This table holds calculated mean nearest-neighbour distance, electron affinity and minimum direct gap for 9 films with (001) faces that contain sulfur. The method is PBEsol, and the program is Quantum ESPRESSO.

| crystal | crystal structure | film | mean nearest-neighbour distance (Å) | electron affinity (eV) | minimum direct gap (eV) |
|---|---|---|---|---|---|
| Si5S2O8(001) | – | 9 Å, S at the surface | 1.662 | 4.178 | 2.9 |
| Ti5S2O8(001) | – | 12 Å, S at the surface | 1.978 | 5.994 | 0.9 |
| Ti3S2O4(001) | – | 7 Å, S at the surface | 2.013 | 5.842 | 1.1 |
| HfSO(001) | P2_13 | 5.6 Å | 2.099 | 3.082 | 2.7 |
| Hf3S2O4(001) | – | 8 Å, S at the surface | 2.123 | 5.020 | 2.1 |
| Cu2S(001) | P4_32_12 | 5.2 Å | 2.163 | 3.584 | 1.7 |
| CdS2(001) | Pa-3 | 6.3 Å | 2.263 | 3.968 | 1.6 |
| BiS2(001) | C2/m | 22.0 Å | 2.444 | 3.912 | 1.2 |
| MgS(001) | rock salt | 10.4 Å | 2.550 | 2.693 | 3.3 |

Crystals with a larger minimum direct gap mostly have a smaller electron affinity. Cu2S(001) and Si5S2O8(001) are one counterexample. The minimum direct gap of Si5S2O8(001) (2.9 eV) is larger than that of Cu2S(001) (1.7 eV), but the electron affinity of Si5S2O8(001) (4.178 eV) is larger than that of Cu2S(001) (3.584 eV). The minimum direct gap ranges from 0.9 eV for Ti5S2O8(001) up to 3.3 eV for MgS(001).